Calculations with r2SCAN, performed in VASP, provide the density, lattice parameter a and density of states near the Fermi level of 10 crystals of space group Amm2 that contain platinum, which are shown in the table. The mean atomic mass is not a result of the calculations. It follows directly from the chemical formula.

| crystal | density (g/cm³) | mean atomic mass (u) | a (Å) | DOS within 0.2 eV of the Fermi level (states/eV per atom) |
|---|---|---|---|---|
| La2Cd3Pt3 | 10.861 | 150.0 | 4.6303 | 0.55 |
| La2In3Pt3 | 10.729 | 150.9 | 4.6158 | 0.47 |
| La2Hg3Pt3 | 13.168 | 183.1 | 4.5750 | 0.48 |
| PtWMoSi3 | 10.908 | 93.2 | 4.5208 | 0.65 |
| La2Zn3Pt3 | 10.851 | 132.4 | 4.4947 | 0.52 |
| TiAl3CuPt | 7.410 | 64.6 | 3.9047 | 0.43 |
| Pd2Pt4Ge3 | 14.509 | 134.6 | 3.6556 | 0.22 |
| Pd5PtSi2Ge | 10.757 | 95.1 | 3.6179 | 0.19 |
| Pd4Pt2Si3 | 11.567 | 100.0 | 3.6122 | 0.19 |
| NiPtGe | 13.122 | 108.8 | 3.5320 | 0.26 |

A higher density of states near the Fermi level usually goes together with a larger lattice parameter a in this table. A case that does not fit is that of PtWMoSi3 and La2In3Pt3. The density of states near the Fermi level is 0.65 states/eV per atom for PtWMoSi3 and 0.47 states/eV per atom for La2In3Pt3, and the lattice parameter a is 4.5208 Å and 4.6158 Å, so the crystal with the higher density of states near the Fermi level here has the smaller lattice parameter a. The mean density of states near the Fermi level is 0.20 states/eV per atom among the 3 crystals that contain palladium and 0.48 states/eV per atom among those that do not. The density of states near the Fermi level does not change in one direction along the series La2Zn3Pt3 0.52 states/eV per atom, La2Cd3Pt3 0.55 states/eV per atom, La2Hg3Pt3 0.48 states/eV per atom, even though only one element is replaced by the next one down its group.